**Density of states near the Fermi level, density and lattice parameter a across crystals of space group P6/mmm that contain nickel**

For 6 crystals of space group P6/mmm that contain nickel, the density of states near the Fermi level, density and lattice parameter a were calculated with AM05, using VASP. The results are collected in the table that follows. No calculation was needed for the mean atomic mass, which is fixed by the composition of each crystal.

| crystal | DOS within 0.2 eV of the Fermi level (states/eV per atom) | mean atomic mass (u) | density (g/cm³) | a (Å) |
|---|---|---|---|---|
| In2Ni3Ag | 0.8 | 86 | 8.674 | 5.1400 |
| In2Ni3Sn | 0.6 | 87 | 8.700 | 5.1439 |
| In2Ni3Au | 0.8 | 100 | 10.224 | 5.1060 |
| In2Ni3Sb | 0.7 | 88 | 8.734 | 5.1529 |
| NiGe | 0.6 | 66 | 7.951 | 4.9340 |
| YNi5 | 1.1 | 64 | 8.143 | 4.8057 |

The largest lattice parameter a in the table belongs to In2Ni3Sb (5.1529 Å), the smallest to YNi5 (4.8057 Å). Crystals with a larger lattice parameter a tend, on the whole, to have a higher mean atomic mass as well. The trend fails for In2Ni3Sn against In2Ni3Au: In2Ni3Sn leads in lattice parameter a (5.1439 Å against 5.1060 Å), but its mean atomic mass is lower (87 u against 100 u).